## Mean nearest-neighbour distance, work function and surface energy of films with (10-11) faces

The mean nearest-neighbour distance, work function and surface energy were calculated for 13 films with (10-11) faces. The method is PBEsol. The program is VASP.

| crystal | crystal structure | film | mean nearest-neighbour distance (Å) | work function (eV) | surface energy (J/m²) |
|---|---|---|---|---|---|
| GeSb2Te4(10-11) | R-3m | 3.7 Å | 2.8800 | 4.884 | 0.43 |
| Te(10-11) | P3_221 | 11.6 Å | 2.8739 | 4.609 | 0.36 |
| AlAg4(10-11) | R-3m | 7.5 Å | 2.7097 | 4.298 | 1.05 |
| Al4Ag(10-11) | R-3m | 10.0 Å | 2.6894 | 4.263 | 1.04 |
| Pd2Pt3(10-11) | R-3m | 9.5 Å | 2.6784 | 5.383 | 2.12 |
| Al4Cd(10-11) | R-3m | 5.0 Å | 2.6330 | 4.071 | 0.82 |
| CaSi2(10-11) | R-3m | 9.7 Å | 2.5758 | 3.947 | 1.04 |
| LaCu2(10-11) | P6/mmm | 5.3 Å | 2.5474 | 2.543 | 0.94 |
| Co6Ir(10-11) | R-3 | 12.5 Å | 2.4038 | 4.465 | 2.90 |
| Al3Ni2(10-11) | R-3m | 9.5 Å | 2.3862 | 4.360 | 1.60 |
| TaN(10-11) | P-62m | 7.3 Å | 2.0339 | 4.155 | 2.73 |
| Ti3O2(10-11) | R-3c | 4.2 Å | 1.9566 | 3.040 | 1.89 |
| Fe2O3(10-11) | R-3c | 7.8 Å | 1.8286 | 5.230 | 1.65 |

The surface energy is highest for Co6Ir(10-11) (2.90 J/m²) and lowest for Te(10-11) (0.36 J/m²). Crystals with a larger mean nearest-neighbour distance mostly have a lower surface energy. Compare Co6Ir(10-11) and Fe2O3(10-11). Co6Ir(10-11) has a larger mean nearest-neighbour distance, 2.4038 Å against 1.8286 Å. Yet its surface energy is higher, 2.90 J/m² against 1.65 J/m². Compare also AlAg4(10-11) with Al4Cd(10-11). AlAg4(10-11) has the larger mean nearest-neighbour distance of the two (2.7097 Å and 2.6330 Å). Even so, the surface energy of AlAg4(10-11) is higher: 1.05 J/m², against 0.82 J/m² for Al4Cd(10-11).